Calculated effective electron mass and volume per atom across crystals that contain selenium

Using VASP 6.6.1 with PBE, we calculated the effective electron mass and volume per atom of 7 crystals that contain selenium, and the results are collected in the table.

| crystal | structure | electron mass (mₑ) | volume per atom (Å³) |
|---|---|---|---|
| Zn6Se5S | P3m1 | 0.11 | 23.06 |
| Mg3PbTe2Se2 | R3m | 0.24 | 25.88 |
| Cd6TeSe4S | Cm | 0.06 | 30.19 |
| ZnPb3Se3S | R3m | 0.32 | 32.63 |
| SiSe2 | P6_222 | 0.16 | 32.66 |
| NaAsTeSe | P3m1 | 0.30 | 34.56 |
| K2ZrZnSe4 | F-43m | 0.49 | 44.70 |

In general, a larger volume per atom goes with a larger effective electron mass in this table. Consider Cd6TeSe4S and Zn6Se5S. Although the volume per atom of Cd6TeSe4S is larger (30.19 Å³ against 23.06 Å³), its effective electron mass is smaller: 0.06 mₑ against 0.11 mₑ. Among all entries, K2ZrZnSe4 shows the largest volume per atom (44.70 Å³) and Zn6Se5S the smallest (23.06 Å³).